The table gives the ionisation energy and band gap calculated for 9 films that contain antimony. The calculations were performed with the unnamed plane-wave code at the r2SCAN level. All calculations were performed on geometries previously relaxed with PBE.

```
crystal             crystal structure    film  ionisation energy (eV)  band gap (eV)
GaIn2Sb2As(010)                    Cm   6.7 Å                     5.0          0.570
CaZn2Sb2(10-11)                 P-3m1   6.9 Å                     4.5          0.847
AlGaInBSb4(010)                    Cm   8.5 Å                     5.0          0.969
Ga2InSbAs2(11-20)                P3m1   8.6 Å                     5.1          1.179
Al2Ga3SbAs4(010)                 Imm2   4.1 Å                     5.2          1.424
GaIn4Sb5(11-20)                   R3m   7.0 Å                     4.8          0.479
Ga2SbAs(11-20)                    R3m  10.6 Å                     4.9          0.718
Al2Ga2InSb5(11-20)                R3m   6.7 Å                     4.9          0.341
BiSbSe3(100)                     Pnma   5.8 Å                     5.6          1.180
```

Crystals with a larger band gap tend to have a higher ionisation energy as well. A deviation is observed for CaZn2Sb2(10-11) compared with Al2Ga2InSb5(11-20). Its band gap is larger (0.847 eV against 0.341 eV), but its ionisation energy (4.5 eV) is lower than that of Al2Ga2InSb5(11-20) (4.9 eV). The smallest band gap is obtained for Al2Ga2InSb5(11-20), with 0.341 eV, and the largest for Al2Ga3SbAs4(010), with 1.424 eV.